Computed values: density and formation energy of crystals of space group Cm

Below you will find 9 crystals of space group Cm. Their density and formation energy were calculated with PET-OMAD-S, and UPET was the program used.

```json
[
  {"crystal": "TaAgW3", "density (g/cm³)": 17.27, "formation energy (eV/atom)": 0.295},
  {"crystal": "Cu5AuSn4Bi2", "density (g/cm³)": 9.82, "formation energy (eV/atom)": -0.031},
  {"crystal": "ZrSi2Ge3", "density (g/cm³)": 5.04, "formation energy (eV/atom)": -0.035},
  {"crystal": "Pt2SnPb7", "density (g/cm³)": 12.30, "formation energy (eV/atom)": -0.144},
  {"crystal": "InB5P6", "density (g/cm³)": 3.67, "formation energy (eV/atom)": -0.172},
  {"crystal": "Ti4Al3Mo", "density (g/cm³)": 4.85, "formation energy (eV/atom)": -0.243},
  {"crystal": "AlGa3P4", "density (g/cm³)": 3.70, "formation energy (eV/atom)": -0.436},
  {"crystal": "Al2Ga2PN3", "density (g/cm³)": 4.26, "formation energy (eV/atom)": -0.683},
  {"crystal": "MgZrAl4N6", "density (g/cm³)": 3.70, "formation energy (eV/atom)": -1.408}
]
```

Next, compare formation energy and density. In this table, a higher formation energy usually goes along with a higher density. Exceptions do occur, such as InB5P6 compared with Al2Ga2PN3. With -0.172 eV/atom against -0.683 eV/atom, InB5P6 has the higher formation energy, but its density (3.67 g/cm³) is lower than that of Al2Ga2PN3 (4.26 g/cm³). Among these crystals, TaAgW3 has the highest density (17.27 g/cm³). The lowest value, 3.67 g/cm³, is found for InB5P6.